# Computed values: Fermi velocity and density of crystals of space group R-3m

Below are 15 crystals of space group R-3m. For each, the Fermi velocity and density were calculated. The calculations used PBEsol in GPAW.

```
crystal  mean Fermi velocity (×10⁵ m/s)  density (g/cm³)
PtTe                              8.171           11.997
NaWO2                             7.224            9.650
CaCd                              5.192            4.250
YNbC2                             5.174            6.658
NbW                               4.889           13.555
PtGeO2                            4.390           10.240
NbRu                              4.336           10.454
TiTa                              4.165           10.884
Ta2AlC                            4.065           11.519
VSiO2                             3.615            4.788
TiMoSi2                           3.427            5.334
LuY                               3.322            7.568
Cd2SeS                            3.275            6.680
PdIrO2                            3.090           11.087
CeTi                              2.370            7.513
```

Here the density does not follow the Fermi velocity in any clear pattern. PtTe has the highest Fermi velocity in the table, at 8.171 ×10⁵ m/s. CeTi has the lowest, at 2.370 ×10⁵ m/s. The crystals that contain titanium number 3. They have a mean Fermi velocity of 3.321 ×10⁵ m/s. For the rest it is 4.729 ×10⁵ m/s.